## Computed Young's modulus, elastic constant C44, Debye temperature and lattice parameter a for crystals with the antifluorite structure

This table brings together 10 crystals with the antifluorite structure and reports their Young's modulus, elastic constant C44, Debye temperature and lattice parameter a, which we compute with HSE06 in the unnamed plane-wave code.

```
crystal  Young's modulus (GPa)  C44 (GPa)  elastic Debye temperature (K)  a (Å)
Be2C                     536.1        219                           1721   4.31
Mg2C                     205.2         61                            818   5.41
Al2Co                    137.5         47                            475   5.59
Zn2Si                     88.6         42                            332   5.91
Zn2Ge                     69.8         34                            262   6.02
K2O                       36.9          9                            290   6.40
In2Pd                     72.7         28                            213   6.40
Zn2Sn                     25.9         14                            146   6.41
Cd2Si                     63.5         26                            232   6.44
Rb2O                      24.9          4                            172   6.77
```

Of all entries, Rb2O shows the largest lattice parameter a (6.77 Å), while Be2C shows the smallest (4.31 Å). A higher elastic constant C44 usually goes with a smaller lattice parameter a, although the trend is not strict.

Cd2Si and K2O run against this trend: Cd2Si has the higher elastic constant C44 (26 GPa against 9 GPa), yet its lattice parameter a is larger, 6.44 Å against 6.40 Å. The lattice parameter a climbs step by step as one element descends its group: Zn2Si 5.91 Å, Zn2Ge 6.02 Å, Zn2Sn 6.41 Å.